## Boron vacancies in crystals that contain boron: calculated maximum shift of a host atom and outward shift of the neighbours

For 11 boron vacancies in crystals that contain boron, we calculated the maximum shift of a host atom and outward shift of the neighbours using PBEsol as implemented in VASP 6.6.1, and the results are collected here.

```
crystal   crystal structure                                     defect  max. shift of a host atom (Å)  mean outward shift of neighbours (Å)
ReB2               P6_3/mmc                B vacancy, cell of 53 atoms                          0.055                                -0.046
ScRuB                 P-62m  B vacancy (9-fold site), cell of 26 atoms                          0.066                                 0.031
BP                 wurtzite                B vacancy, cell of 47 atoms                          0.069                                -0.048
AlRe2B2                Cmmm                B vacancy, cell of 24 atoms                          0.110                                -0.109
B2Te5                  I4/m                B vacancy, cell of 27 atoms                          0.122                                 0.115
B                      R-3m  B vacancy (7-fold site), cell of 47 atoms                          0.143                                 0.034
Mg3B2O6                Pnnm                B vacancy, cell of 43 atoms                          0.143                                -0.032
GaInB2N4                I-4  B vacancy (site 2 of 2), cell of 31 atoms                          0.255                                 0.241
FeBO3                  R-3c                B vacancy, cell of 39 atoms                          0.290                                 0.250
AlInBN3                  Cm  B vacancy (next to 3 N), cell of 35 atoms                          0.606                                 0.289
BSbO4                   I-4                B vacancy, cell of 23 atoms                          0.707                                 0.282
```

The maximum shift of a host atom and the outward shift of the neighbours broadly rise together: where the maximum shift of a host atom is larger, the outward shift of the neighbours is mostly larger. The B vacancy in AlRe2B2 and the B vacancy in ReB2 go against this trend: the B vacancy in AlRe2B2 has the larger maximum shift of a host atom of the two (0.110 Å against 0.055 Å), yet its outward shift of the neighbours is smaller (-0.109 Å against -0.046 Å). On average, the maximum shift of a host atom is 0.380 Å for the 3 crystals that contain oxygen and 0.178 Å for the others. The maximum shift of a host atom ranges from 0.055 Å for the B vacancy in ReB2 to 0.707 Å for the B vacancy in BSbO4.